### Results for crystals that contain sulfur: transverse speed of sound, Poisson's ratio, longitudinal speed of sound and effective electron mass

In this table you will find 9 crystals that contain sulfur. I computed their transverse speed of sound, Poisson's ratio, longitudinal speed of sound and effective electron mass with PBEsol, running the unnamed code.

```
crystal,transverse speed of sound (km/s),Poisson's ratio,longitudinal speed of sound (km/s),electron mass (mₑ)
Mg2ZnHgTe2S2 (Fmm2),1.8,0.3453,3.78,0.13
Zn5Se2S3 (I-4m2),2.6,0.3083,4.95,0.13
CaHgSO (P6_3mc),1.8,0.3665,3.95,0.17
Al2CuAgS4 (I-42m),2.7,0.3543,5.62,0.21
Cd5PbS6 (C2/m),2.3,0.3086,4.37,0.24
CaMgAlAgS4 (I-4),2.0,0.4038,5.02,0.25
Ba2MgS3 (P-3m1),2.3,0.3127,4.47,0.43
Be4SO3 (P-43m),6.4,0.2231,10.64,0.45
Ca3VS4 (Pm-3m),3.9,0.2228,6.51,1.07
```

On the whole, crystals with a higher longitudinal speed of sound also have a larger effective electron mass, though the rule is not strict. Compare Al2CuAgS4 and Ba2MgS3. The longitudinal speed of sound is 5.62 km/s for Al2CuAgS4 and 4.47 km/s for Ba2MgS3, the effective electron mass 0.21 mₑ and 0.43 mₑ. Here the crystal with the higher longitudinal speed of sound has the smaller effective electron mass, contrary to the trend.